## Computed formation energy and lattice parameter a for crystals of space group I-42m that contain tellurium

The table below collects the formation energy and lattice parameter a for 12 crystals of space group I-42m that contain tellurium, computed with PBE in VASP 6.6.1. The mean atomic mass column isn't a calculated result, since it simply follows from the formula.

| crystal | mean atomic mass (u) | formation energy (eV/atom) | a (Å) |
|---|---|---|---|
| Zn4TeSe2S | 72.4 | -0.6515 | 5.7785 |
| CoCu2SiTe4 | 90.6 | -0.0182 | 5.9483 |
| MnCu2SnTe4 | 101.4 | -0.1439 | 6.2066 |
| CdCu2SiTe4 | 97.2 | -0.1789 | 6.2078 |
| CdCu2SnTe4 | 108.6 | -0.2216 | 6.3210 |
| CdCu2PbTe4 | 119.6 | -0.1786 | 6.3657 |
| ZnCdHg2Te4 | 136.2 | -0.3054 | 6.5296 |
| Li3BiTe4 | 92.5 | -0.4835 | 6.5831 |
| Ga3InTe4 | 104.3 | -0.2210 | 8.2829 |
| Tl2CdGeTe4 | 138.0 | -0.2673 | 8.6297 |
| Tl2CdSnTe4 | 143.8 | -0.3076 | 8.6913 |
| TiTl2CdTe4 | 134.9 | -0.4413 | 8.7910 |

As a rough rule in this table, a larger lattice parameter a goes along with a higher mean atomic mass, with some exceptions. Not every pair fits. With 6.5831 Å, Li3BiTe4 has a larger lattice parameter a than CdCu2SnTe4 (6.3210 Å), and still its mean atomic mass of 92.5 u is lower than that of CdCu2SnTe4, 108.6 u. Here's one grouping: 3 crystals that contain thallium, with a mean lattice parameter a of 8.7040 Å, and the others, with a mean of 6.4693 Å.